# Work function and surface energy of films that contain strontium

For 7 films that contain strontium we calculated the work function and surface energy with PBE, using Quantum ESPRESSO 7.5. The results are collected in the table below.

```
crystal,crystal structure,film,work function (eV),surface energy (J/m²)
BaSrBi(010),Imm2,10.6 Å,2.32,0.4
K2Ba3Sr3(11-20),R3m,10.6 Å,2.44,0.2
Ba3SrBi2(100),Immm,8.0 Å,2.58,0.4
Sr2Si(010),Pnma,7.7 Å,2.73,0.6
SrCuO2(001),Cmcm,6.0 Å,3.38,0.9
Sr2CuBr2O2(100),I4/mmm,10.0 Å,3.73,0.8
SrAl2Si2(10-11),P-3m1,9.8 Å,4.17,0.9
```

The largest work function in the table belongs to SrAl2Si2(10-11), and the smallest work function belongs to BaSrBi(010). In most rows, a larger work function is paired with a higher surface energy. Treat this as a tendency, not a rule. When K2Ba3Sr3(11-20) and BaSrBi(010) are compared, the tendency is reversed: K2Ba3Sr3(11-20) has the larger work function, 2.44 eV against 2.32 eV, yet its surface energy is lower, 0.2 J/m² against 0.4 J/m².